# Table of effective hole mass and mean nearest-neighbour distance for a set of crystals that contain carbon

The table below lists the effective hole mass and mean nearest-neighbour distance of 16 crystals that contain carbon, as calculated with rVV10 in the unnamed plane-wave code.

```
crystal,structure,hole mass (mₑ),mean nearest-neighbour distance (Å)
H4CN2O,P2_12_12,2.860,1.084
H27C17S,P-1,3.230,1.135
H27SeC17,P-1,2.782,1.139
H4CSN2,Pnma,1.211,1.152
H4SeCN2,P-42_1m,2.084,1.174
TeH8C13,P2/c,2.297,1.208
H4C9N2O,C2/m,1.846,1.211
CuH12C4Br2N20,P4nc,1.107,1.247
H6Se4C13,P-1,1.943,1.320
SnH20Se2C8Cl4,P2_1/c,2.767,1.349
H2C9S2I2N2,P-1,2.893,1.427
SeC2S2N2,Pnma,2.270,1.479
Si3GeSn2C6,P-62m,0.572,1.886
Si7GeC8,P3m1,0.620,1.907
Te2C,Pa-3,0.594,1.930
Te2C,Pnma,0.539,1.934
```

The values of effective hole mass are bounded by those of H27C17S and Te2C (Pnma), at 3.230 mₑ and 0.539 mₑ respectively. On the whole, mean nearest-neighbour distance and effective hole mass move in opposite directions across the table, although individual crystals depart from this. One departure from the trend concerns H2C9S2I2N2 and H4CSN2. With a mean nearest-neighbour distance of 1.427 Å, H2C9S2I2N2 lies above H4CSN2 at 1.152 Å, but its effective hole mass, 2.893 mₑ, is larger than that of H4CSN2, 1.211 mₑ. Taking separately the 11 crystals that contain hydrogen, one obtains a mean effective hole mass of 2.275 mₑ. The other crystals give a mean of 0.919 mₑ.

It remains outside the scope of such calculations to show whether all these crystals can be made, and some are known only on paper.